Crystals that contain zinc compared by volume per atom and band gap

Using LDA in GPAW 26.7.0, we computed the volume per atom and band gap of 15 crystals that contain zinc. The table summarizes what came out.

\begin{tabular}{lrrr}
\hline
crystal & structure & volume per atom (Å³) & band gap (eV) \\
\hline
ZnGa6SiN8 & Pm & 11.15 & 1.7 \\
ZnGeCS & P3m1 & 14.54 & 1.4 \\
ZnSiAs2 & I-42d & 20.75 & 1.0 \\
ZnCd3Se2S2 & Cmm2 & 23.86 & 0.8 \\
Zn3HgSe4 & P-43m & 22.93 & 0.6 \\
ZnCd2Te2S & I-4m2 & 27.50 & 0.6 \\
Zn3In2S6 & P3m1 & 20.32 & 0.2 \\
ZnCu2GeTe2Se2 & P1 & 23.06 & 0.0 \\
TiZn & CsCl type & 14.34 & 0.0 \\
ScZn & CsCl type & 17.25 & 0.0 \\
ZnPd & R-3m & 13.66 & 0.0 \\
Zn2PH & P-6m2 & 15.22 & 0.0 \\
ZnCd3TeSe2S & Amm2 & 26.01 & 0.0 \\
ZnPtSi2 & P-3m1 & 15.98 & 0.0 \\
LuZn & CsCl type & 19.28 & 0.0 \\
\hline
\end{tabular}

- Of the crystals listed, ZnCd2Te2S has the largest volume per atom (27.50 Å³) and ZnGa6SiN8 has the smallest volume per atom (11.15 Å³).
- No clear trend links band gap to volume per atom in this set of crystals.
- Averaged over the 3 crystals that contain cadmium, the volume per atom is 25.79 Å³, compared with 17.37 Å³ for the remaining crystals.